# Calculated gap between filled and empty levels, maximum shift of a host atom and outward shift of the neighbours of oxygen vacancies in crystals that contain oxygen

The gap between filled and empty levels, maximum shift of a host atom and outward shift of the neighbours of 6 oxygen vacancies in crystals that contain oxygen were calculated with PBE in Quantum ESPRESSO 7.5 and are listed below.

| crystal | crystal structure | defect | gap between filled and empty levels (eV) | max. shift of a host atom (Å) | mean outward shift of neighbours (Å) |
|---|---|---|---|---|---|
| ScAlGa2O6 | Cm | O vacancy (next to 1 Ga), cell of 29 atoms | 2.23 | 0.5 | -0.432 |
| Ga3PO7 | R3m | O vacancy (2-fold site), cell of 32 atoms | 2.85 | 0.5 | -0.233 |
| Zn2CdO3 | P3m1 | O vacancy (site 1 of 6), cell of 35 atoms | 0.53 | 0.3 | -0.215 |
| LiO | P6_3/mmc | O vacancy, cell of 31 atoms | 2.22 | 0.2 | -0.144 |
| In2O3 | R-3c | O vacancy, cell of 29 atoms | 0.02 | 0.2 | -0.059 |
| MgHfTa2O8 | C2 | O vacancy (site 2 of 4), cell of 23 atoms | 0.97 | 0.1 | 0.010 |

Range of the outward shift of the neighbours: from -0.432 Å for the O vacancy in ScAlGa2O6 to 0.010 Å for the O vacancy in MgHfTa2O8. In most cases, the crystal with the larger outward shift of the neighbours has the smaller maximum shift of a host atom.